**Results for crystals of space group P6_3/mmc: basal-plane phonon-limited resistivity at 300 K, maximum zone-centre phonon frequency without LO shift and formation energy**

For 13 crystals of space group P6_3/mmc, the basal-plane phonon-limited resistivity at 300 K, maximum zone-centre phonon frequency without LO shift and formation energy were calculated with PBEsol using the unnamed code, and the results are gathered in the following table.

| crystal | basal-plane phonon-limited resistivity at 300 K (μΩ cm) | max. phonon at Γ, no LO shift (cm⁻¹) | formation energy (eV/atom) |
|---|---|---|---|
| ZrInNi2 | 17.8 | 232.65 | -0.435 |
| Ti3AlN2 | 51.1 | 586.72 | -1.506 |
| HfP | 20.6 | 391.82 | -1.373 |
| ZrNi2Sn | 26.1 | 238.86 | -0.579 |
| Ti2InGe | 39.7 | 310.95 | -0.266 |
| ZrP | 21.5 | 391.67 | -1.487 |
| Ti3GaN2 | 61.5 | 588.35 | -1.534 |
| Ta2Al3Rh | 61.5 | 534.64 | -0.553 |
| Zr2GaC | 18.1 | 579.94 | -0.803 |
| Ti3InN2 | 63.5 | 576.55 | -1.449 |
| OsB2 | 59.4 | 719.84 | -0.232 |
| Hf2GaC | 12.7 | 610.69 | -0.814 |
| TiAlMo2C2 | 35.9 | 725.81 | -0.539 |

For the crystals considered here, knowing the basal-plane phonon-limited resistivity at 300 K says little about the maximum zone-centre phonon frequency without LO shift, as no consistent relation between them can be seen. ZrInNi2 and Zr2GaC share almost the same basal-plane phonon-limited resistivity at 300 K (17.8 μΩ cm as against 18.1 μΩ cm), and yet the maximum zone-centre phonon frequency without LO shift of ZrInNi2, 232.65 cm⁻¹, stands clearly apart from the 579.94 cm⁻¹ of Zr2GaC. Taken as a group, the 3 crystals that contain nitrogen show a mean basal-plane phonon-limited resistivity at 300 K of 58.7 μΩ cm, compared with 31.3 μΩ cm for the others.